### Bulk modulus and Young's modulus calculated for crystals that contain antimony

All values of bulk modulus and Young's modulus in this table come from PBEsol calculations performed with CP2K on 10 crystals that contain antimony.

| crystal | structure | bulk modulus (GPa) | Young's modulus (GPa) |
|---|---|---|---|
| LiSb | P4/mmm | 42.64 | 30 |
| AlIn2SbAs2 | Imm2 | 52.70 | 68 |
| ScNiSb | half-Heusler | 113.07 | 176 |
| AlSb | zinc blende | 50.41 | 73 |
| La4BiSb3 | Pm-3m | 55.85 | 77 |
| AlIn2Sb3 | P-3m1 | 56.04 | 35 |
| CaRu4Sb12 | Im-3 | 95.69 | 109 |
| LuNiSb | half-Heusler | 105.73 | 166 |
| CdGeSbN | P3m1 | 61.64 | 56 |
| La4Bi3Sb | Pm-3m | 53.38 | 73 |

In most cases, a higher bulk modulus goes together with a higher Young's modulus. An exception is AlIn2Sb3: its bulk modulus (56.04 GPa) is higher than that of AlSb (50.41 GPa), yet its Young's modulus, 35 GPa, is lower than that of AlSb (73 GPa). Of all entries, LiSb has the lowest bulk modulus at 42.64 GPa, whereas ScNiSb reaches 113.07 GPa, the highest bulk modulus listed.